Point defects in crystals that contain phosphorus and their distance to the site's neighbours and change in volume per atom

The table lists the distance to the site's neighbours and change in volume per atom of 12 point defects in crystals that contain phosphorus. All values were calculated with GFN1-xTB in tblite.

| crystal | crystal structure | defect | mean distance to neighbours (Å) | change in volume (%) |
|---|---|---|---|---|
| AlP | wurtzite | 5.56% Sn | 2.655 | 0.14 |
| Ga3As2P | P3m1 | C-doped, +0.5% biaxial strain in the (0001) plane, cell of 24 atoms | 2.171 | -2.05 |
| Al2GaAs2P | Cm | Te-doped, cell of 36 atoms | 2.647 | 2.51 |
| Al5In2P7 | R3m | Ge-doped, cell of 42 atoms | 2.458 | -0.13 |
| Ga4As3P | R3m | Sn-doped, −0.5% biaxial strain in the (0001) plane, cell of 32 atoms | 2.656 | 0.95 |
| Al2AsP | R3m | Ge-doped, −1% biaxial strain in the (0001) plane, cell of 28 atoms | 2.599 | 1.57 |
| Al2GaP3 | Cm | 25% Zn | 2.528 | 0.63 |
| Ga5As4P | I-4 | Sn-doped, cell of 30 atoms | 2.688 | 1.19 |
| AlInP2 | P3m1 | Mg-doped, cell of 32 atoms | 2.522 | 0.62 |
| Al4GaP5 | I-4 | 6.67% Se | 2.525 | 2.50 |
| Al4AsP3 | R3m | S-doped, cell of 32 atoms | 2.398 | 1.41 |
| Al5As3P2 | R3m | Se-doped, cell of 30 atoms | 2.506 | 2.74 |

For these crystals, the distance to the site's neighbours and the change in volume per atom appear unrelated. Se-doped Al5As3P2 has the largest change in volume per atom here, 2.74 %. C-doped Ga3As2P has the smallest, -2.05 %.